**Table of band gap, formation energy and volume per atom for crystals that contain magnesium**

For 11 crystals that contain magnesium, band gap, formation energy and volume per atom were calculated with BLYP+D3(BJ) in SIESTA 5.4.2 and are tabulated below. Mean atomic masses come directly from the formulas, not from the calculations.

```
crystal               band gap (eV)  formation energy (eV/atom)  volume per atom (Å³)  mean atomic mass (u)
Mg2SiGeO6 (R3)                  4.2                      -2.631                   9.5                  24.5
Mg2Si (antifluorite)            0.5                      -0.223                  20.3                  25.6
MgHg4Se5 (I-4m2)                0.0                      -0.478                  28.1                 122.2
MgHg4Te5 (I-4m2)                0.2                      -0.242                  33.8                 146.5
Mg3Sb2 (P-3m1)                  0.3                      -0.442                  25.0                  63.3
MgHg4S5 (I-4m2)                 0.3                      -0.801                  24.9                  98.7
Mg3TeSeS (Imm2)                 2.4                      -1.352                  26.5                  51.9
MgGeO3 (R-3)                    3.4                      -2.296                  10.1                  29.0
Mg3As2 (P-3m1)                  1.2                      -0.774                  20.2                  44.6
Mg2ZnCdSe4 (P3m1)               1.4                      -0.998                  25.8                  67.8
Mg2PI (R-3m)                    0.9                      -1.112                  22.9                  51.6
```

Where the band gap is larger, the formation energy is usually lower. An exception: Mg2Si has the larger band gap (0.5 eV against 0.0 eV for MgHg4Se5) but a higher formation energy (-0.223 eV/atom against -0.478 eV/atom). Of all entries, Mg2Si has the highest formation energy, at -0.223 eV/atom, and Mg2SiGeO6 the lowest, at -2.631 eV/atom. The formation energy grows steadily down the group (MgHg4S5 -0.801 eV/atom, MgHg4Se5 -0.478 eV/atom, MgHg4Te5 -0.242 eV/atom). Averaged over the 3 crystals that contain mercury, the formation energy is -0.507 eV/atom. For the rest it is -1.228 eV/atom.